Calculated elastic constant C44, maximum zone-centre phonon frequency without LO shift and elastic constant C12 of crystals of space group R3m

The following table gives the calculated elastic constant C44, maximum zone-centre phonon frequency without LO shift and elastic constant C12 for each of 11 crystals of space group R3m. All values were obtained with PET-OMAD-S in UPET.

```
crystal      C44 (GPa)  max. phonon at Γ, no LO shift (cm⁻¹)  C12 (GPa)
Si7Sn3              26                                 463.2       45.4
Na4HgRh2Si          12                                 295.3       84.2
GaIn3Bi2As2         17                                 205.9       32.0
MgHg4Te4Se           9                                 251.5       35.0
Ge2SnPb2            12                                 233.0       30.0
NaAsSe2             13                                 227.1       29.9
HfTaVC2            124                                 665.9       99.4
Ga3AlAs4            32                                 359.4       39.7
MgTe                10                                 264.3       32.5
Si4GeC5            140                                 892.1      107.6
Y2ScInN4            87                                 597.6      105.7
```

The maximum zone-centre phonon frequency without LO shift is highest for Si4GeC5, which reaches 892.1 cm⁻¹, and lowest for GaIn3Bi2As2, which has 205.9 cm⁻¹. On the whole, crystals with a higher elastic constant C12 also have a higher maximum zone-centre phonon frequency without LO shift. One exception is Na4HgRh2Si. Its elastic constant C12 of 84.2 GPa exceeds the 45.4 GPa of Si7Sn3, while its maximum zone-centre phonon frequency without LO shift, at 295.3 cm⁻¹, is lower than that of Si7Sn3, at 463.2 cm⁻¹. The 3 crystals that contain silicon have a mean maximum zone-centre phonon frequency without LO shift of 550.2 cm⁻¹, the others one of 350.6 cm⁻¹. For Si4GeC5 and Y2ScInN4, the elastic constants C12 are nearly equal (107.6 GPa, 105.7 GPa), whereas the maximum zone-centre phonon frequencies without LO shift, 892.1 cm⁻¹ and 597.6 cm⁻¹, differ markedly.